Calculations with PET-OMat-S in UPET supplied the volume per atom and elastic constant C11 shown here for 14 crystals of two elements.

```
crystal              volume per atom (Å³)  C11 (GPa)
CoNi (P4/mmm)                       10.82     367.15
MnFe2 (P-3m1)                       11.16     330.27
Co9Mo (P-6m2)                       11.38     297.41
CuO (wurtzite)                      11.53     152.15
Cu7Rh (P-6m2)                       13.40     195.44
HfNi2 (cubic Laves)                 13.70     248.33
Li3As (Fm-3m)                       14.35      54.47
Pd2Ir7 (P-31m)                      14.65     502.42
Li9Si4 (P6_3/mmc)                   14.88      80.64
ZrMo2 (cubic Laves)                 18.39     249.50
AlP (wurtzite)                      20.89     150.82
AlCd7 (P4/mmm)                      22.14      57.69
Mg5In3 (P3m1)                       24.30      47.22
Ge3Sb4 (P6_3/m)                     34.05      31.75
```

Across the table, volume per atom mostly falls as elastic constant C11 increases, so a higher elastic constant C11 tends to mean a smaller volume per atom. Consider Pd2Ir7 and CuO. Although the elastic constant C11 of Pd2Ir7 is higher (502.42 GPa against 152.15 GPa), its volume per atom is larger: 14.65 Å³ against 11.53 Å³.